We calculate the mean nearest-neighbour distance, density, minimum direct gap and effective electron mass of 6 crystals that contain oxygen with vdW-DF-C09 in SIESTA 5.4.2, and the following table reports the results. Not every crystal in this set is known to be makeable, since calculations of this kind do not decide the question. Some exist only on paper.

```
crystal                    mean nearest-neighbour distance (Å)  density (g/cm³)  minimum direct gap (eV)  electron mass (mₑ)
Al2GaInO6 (P-3m1)                                        1.926             5.32                    2.612               0.276
RbNbO3 (cubic perovskite)                                2.182             5.74                    1.888               0.368
MgZnO2 (Ima2)                                            1.980             4.20                    1.835               0.247
Lu2GaInO6 (P-3m1)                                        2.146             7.72                    0.992               0.210
ZrHfSeO3 (Pmm2)                                          2.123             7.07                    0.982               0.476
Mg2Zn2CdO5 (Imm2)                                        2.005             4.82                    0.980               0.218
```

RbNbO3 shows the largest mean nearest-neighbour distance in the table (2.182 Å), while Al2GaInO6 shows the smallest (1.926 Å). A higher density tends to go with a larger mean nearest-neighbour distance in this table. One exception concerns Al2GaInO6 and MgZnO2: Al2GaInO6 has the higher density, 5.32 g/cm³ compared with 4.20 g/cm³, but its mean nearest-neighbour distance, 1.926 Å, is smaller than the 1.980 Å of MgZnO2.